Crystals of space group I4/mmm compared by shear modulus, mean nearest-neighbour distance and elastic constant C13

The table below lists 12 crystals of space group I4/mmm with their shear modulus, mean nearest-neighbour distance and elastic constant C13, all calculated with SevenNet-0 in SevenNet.

```
crystal     shear modulus (GPa)  mean nearest-neighbour distance (Å)  C13 (GPa)
CsRb3I2Br2                    3                               3.6275       4.62
TiAu8                        11                               2.8815     134.80
HfRu2Si2                     15                               2.4859     141.82
ScNi2Ge2                     22                               2.4700     126.39
Sc2TeO2                      30                               2.3528      34.20
CoCu8                        37                               2.5340     124.89
Ba3Ru2O7                     39                               2.2282      79.13
SrCaCr2O4                    50                               2.1754      26.65
Ba3Zr2O7                     63                               2.2891      68.34
Sc3In2N5                    101                               2.2709     133.74
Zr4HfC2N3                   121                               2.3137     128.47
Zr4TiC2N3                   123                               2.2343     108.40
```

Looking at the shear modulus, Zr4TiC2N3 comes out on top with 123 GPa, and CsRb3I2Br2 comes last with 3 GPa. As a rule of thumb for this table, the higher the shear modulus, the smaller the mean nearest-neighbour distance, although the trend is not strict. One exception is Zr4HfC2N3 compared with Ba3Ru2O7: Zr4HfC2N3 has the higher shear modulus of the two (121 GPa against 39 GPa), yet its mean nearest-neighbour distance is larger (2.3137 Å against 2.2282 Å). If we take only the 3 crystals that contain nitrogen, the mean shear modulus is 115 GPa. For the rest it is 30 GPa.